This report covers 13 point defects in crystals that contain oxygen. Their distance to the site's neighbours and density of states near the Fermi level were obtained from r2SCAN calculations carried out with the unnamed plane-wave code.

```json
[
  {"crystal": "Ba3TiTa2O9", "crystal structure": "P-3m1", "defect": "Cl-doped, cell of 45 atoms", "mean distance to neighbours (Å)": 2.4078, "DOS within 0.4 eV of the Fermi level (states/eV per atom)": 0.27},
  {"crystal": "NbO", "crystal structure": "Pm-3m", "defect": "4.17% W", "mean distance to neighbours (Å)": 2.0777, "DOS within 0.4 eV of the Fermi level (states/eV per atom)": 0.41},
  {"crystal": "Sr2Cu3O5", "crystal structure": "Cmmm", "defect": "Li-doped, cell of 40 atoms", "mean distance to neighbours (Å)": 2.0423, "DOS within 0.4 eV of the Fermi level (states/eV per atom)": 0.23},
  {"crystal": "MgCu2O3", "crystal structure": "Pmmn", "defect": "8.33% F", "mean distance to neighbours (Å)": 2.1584, "DOS within 0.4 eV of the Fermi level (states/eV per atom)": 0.38},
  {"crystal": "Ti4O5", "crystal structure": "I4/m", "defect": "Ag-doped, cell of 36 atoms", "mean distance to neighbours (Å)": 2.2947, "DOS within 0.4 eV of the Fermi level (states/eV per atom)": 0.34},
  {"crystal": "Ag5Pb2O6", "crystal structure": "P-31m", "defect": "5.56% N", "mean distance to neighbours (Å)": 2.1685, "DOS within 0.4 eV of the Fermi level (states/eV per atom)": 0.08},
  {"crystal": "Ti2O", "crystal structure": "CdI2 type", "defect": "Mo-doped, cell of 27 atoms", "mean distance to neighbours (Å)": 2.2344, "DOS within 0.4 eV of the Fermi level (states/eV per atom)": 0.42},
  {"crystal": "Al2CuO4", "crystal structure": "spinel", "defect": "Ge-doped, cell of 28 atoms", "mean distance to neighbours (Å)": 1.9065, "DOS within 0.4 eV of the Fermi level (states/eV per atom)": 0.25},
  {"crystal": "Ba2Nb5O9", "crystal structure": "P4/mmm", "defect": "Ca-doped, cell of 32 atoms", "mean distance to neighbours (Å)": 2.8907, "DOS within 0.4 eV of the Fermi level (states/eV per atom)": 0.17},
  {"crystal": "NbVO4", "crystal structure": "I4_1md", "defect": "16.7% W", "mean distance to neighbours (Å)": 1.9393, "DOS within 0.4 eV of the Fermi level (states/eV per atom)": 0.22},
  {"crystal": "SrCa2Cu3O6", "crystal structure": "Cmmm", "defect": "N-doped, cell of 24 atoms", "mean distance to neighbours (Å)": 1.8688, "DOS within 0.4 eV of the Fermi level (states/eV per atom)": 0.28},
  {"crystal": "RuO2", "crystal structure": "P4_2/mnm", "defect": "Pd-doped, cell of 24 atoms", "mean distance to neighbours (Å)": 2.0382, "DOS within 0.4 eV of the Fermi level (states/eV per atom)": 0.52},
  {"crystal": "IrO2", "crystal structure": "Pa-3", "defect": "25% Al", "mean distance to neighbours (Å)": 1.9307, "DOS within 0.4 eV of the Fermi level (states/eV per atom)": 0.54}
]
```

Taken side by side, the distance to the site's neighbours and the density of states near the Fermi level of these crystals scatter without a clear pattern. With nearly equal distance to the site's neighbours (2.0423 Å and 2.0382 Å), Li-doped Sr2Cu3O5 and Pd-doped RuO2 still end up with quite different values of the density of states near the Fermi level, 0.23 states/eV per atom and 0.52 states/eV per atom.